We calculated the electron affinity, minimum direct gap and mean nearest-neighbour distance of 14 films with (110) faces with PBE, using CP2K 2026.2, and the results are listed below.

```
crystal          crystal structure                     film  electron affinity (eV)  minimum direct gap (eV)  mean nearest-neighbour distance (Å)
Hg3Te2Se(110)                    –  14 Å, Se at the surface                    4.99                     0.16                               2.7762
HfSnS4(110)                   Imma                    7.8 Å                    5.58                     0.77                               2.4678
AlSb(110)              zinc blende                   17.6 Å                    4.17                     1.35                               2.6915
Cs2PbCl6(110)                Fm-3m                    7.7 Å                    5.80                     1.44                               2.8046
AgInTe2(110)                 I-42d                    4.6 Å                    3.91                     1.52                               2.7641
BP(110)                zinc blende                    9.6 Å                    5.10                     1.55                               1.9315
Cs2PtBr4F2(110)                  –    8 Å, F at the surface                    4.15                     1.66                               2.5301
MgO(110)                 rock salt                    6.0 Å                    3.00                     1.70                               2.0447
AlP(110)               zinc blende                   11.7 Å                    4.42                     1.72                               2.3578
GaCuSe2(110)                 I-42d                    3.9 Å                    3.82                     1.87                               2.3773
SiGeO4(110)                 I4_1md                    6.5 Å                    6.04                     2.56                               1.7800
TiO2(110)                 I4_1/amd                    5.3 Å                    4.45                     2.79                               1.8209
AlCuS2(110)                  I-42d                    3.8 Å                    3.14                     2.88                               2.2221
HfO2(110)                 P4_2/mnm                    6.9 Å                    3.47                     4.03                               1.9795
```

- The minimum direct gap ranges from 0.16 eV for Hg3Te2Se(110) up to 4.03 eV for HfO2(110).
- If you compare pairs of crystals, the one with the larger minimum direct gap mostly has the smaller mean nearest-neighbour distance.
- The tendency does not hold for GaCuSe2(110) and BP(110). The minimum direct gap of GaCuSe2(110) is 1.87 eV and that of BP(110) is 1.55 eV, but the mean nearest-neighbour distance of GaCuSe2(110) (2.3773 Å) is larger than that of BP(110) (1.9315 Å).
- The mean minimum direct gap is 2.77 eV for the 4 crystals that contain oxygen and 1.49 eV for all others.